**Mean nearest-neighbour distance, formation energy and effective hole mass across crystals of space group Cm**

The table lists the mean nearest-neighbour distance, formation energy and effective hole mass of 13 crystals of space group Cm, calculated with r2SCAN in VASP 6.6.1.

| crystal | mean nearest-neighbour distance (Å) | formation energy (eV/atom) | hole mass (mₑ) |
|---|---|---|---|
| Al2Ga2InSb5 | 2.6803 | -0.24 | 0.1 |
| Ga2In4AsP5 | 2.4355 | -0.41 | 0.2 |
| Ga4As3P | 2.4096 | -0.46 | 0.2 |
| Al2Ga2InP5 | 2.3786 | -0.57 | 0.3 |
| Al6SbAs2P3 | 2.4097 | -0.59 | 0.3 |
| Zn3HgTeSe3 | 2.5118 | -0.60 | 0.2 |
| Cd4HgTeSe4 | 2.6743 | -0.60 | 0.2 |
| K2Na2H4Se3S | 1.9107 | -0.77 | 0.9 |
| Al2GaPN2 | 1.9810 | -0.90 | 0.4 |
| ScAl2InS6 | 2.3620 | -1.31 | 2.1 |
| Y2Sc3Al3N8 | 2.0658 | -1.68 | 1.0 |
| Y2Sc3AlN6 | 2.1626 | -1.86 | 0.5 |
| Al3GaO6 | 1.8138 | -3.04 | 3.9 |

- A larger effective hole mass usually goes with a lower formation energy in this set.
- One exception is Al2Ga2InP5 compared with Zn3HgTeSe3. Its effective hole mass is larger (0.3 mₑ against 0.2 mₑ), while its formation energy is higher (-0.57 eV/atom against -0.60 eV/atom).
- The formation energy ranges from -3.04 eV/atom for Al3GaO6 up to -0.24 eV/atom for Al2Ga2InSb5.

Whether all of these crystals can be made lies outside what these calculations show, and some of them exist only on paper.